Surface energy, work function and band gap of films with (11-20) faces that contain tin

For each of 9 films with (11-20) faces that contain tin, the workflow calculated the surface energy, work function and band gap with PBEsol, using Quantum ESPRESSO 7.5. The results are collected in the following table.

```
crystal,crystal structure,film,surface energy (J/m²),work function (eV),band gap (eV)
HfSn(11-20),R-3m,6.4 Å,1.36,3.600,0.0
ZnSnTeC(11-20),R3m,5.6 Å,-0.33,4.065,0.0
CuAgAuSn(11-20),P3m1,4.2 Å,0.86,4.443,0.0
SnPb(11-20),R-3m,8.5 Å,0.42,3.831,0.0
VSnH(11-20),P-6m2,8.1 Å,1.38,4.164,0.0
Li2CdGe2Sn(11-20),R3m,8.9 Å,0.58,4.050,0.0
Sn2SeS(11-20),R-3m,6.2 Å,0.55,4.173,0.0
Sn5Te4Se(11-20),R-3m,6.6 Å,0.49,4.353,0.0
Al2Sn(11-20),P6_222,11.2 Å,0.59,4.219,0.0
```

Looking at the surface energy column, VSnH(11-20) stands at the top with 1.38 J/m², whereas ZnSnTeC(11-20), at -0.33 J/m², has the lowest surface energy of the table. Within this set of crystals, the surface energy does not depend on the work function in any evident manner. Although the work function of ZnSnTeC(11-20) (4.065 eV) is close to that of Li2CdGe2Sn(11-20) (4.050 eV), their surface energy differs clearly, at -0.33 J/m² against 0.58 J/m².